Transverse speed of sound and Young's modulus of crystals that contain tellurium

For 9 crystals that contain tellurium, the transverse speed of sound and Young's modulus listed here come from calculations with PET-MAD-S 1.6+D3(BJ), carried out in UPET 0.3.1.

```
crystal           structure  transverse speed of sound (km/s)  Young's modulus (GPa)
LiBiTeO6               Imma                             3.465                 152.42
Al2Cu2TeSeS2             P1                             2.588                  79.40
Ga6Cu2As3PTe4          Fmm2                             2.431                  84.03
CdTe                 P6_222                             1.615                  45.13
CdCu4HgSn2Te8          Amm2                             1.561                  42.08
Cd2CuAg3Ge2Te8           C2                             1.535                  38.49
Cd6Te4SeS              C222                             1.523                  35.75
GeSnTe4                 I-4                             1.457                  29.34
HgTe            zinc blende                             1.045                  23.90
```

There is a general trend linking the two properties. Crystals whose Young's modulus is higher mostly have a transverse speed of sound that is higher too. The trend does not always hold. Ga6Cu2As3PTe4 has a higher Young's modulus than Al2Cu2TeSeS2 (84.03 GPa against 79.40 GPa), yet its transverse speed of sound is lower: 2.431 km/s compared with 2.588 km/s. Of all the crystals listed, LiBiTeO6 has the highest transverse speed of sound, namely 3.465 km/s, and HgTe the lowest, namely 1.045 km/s.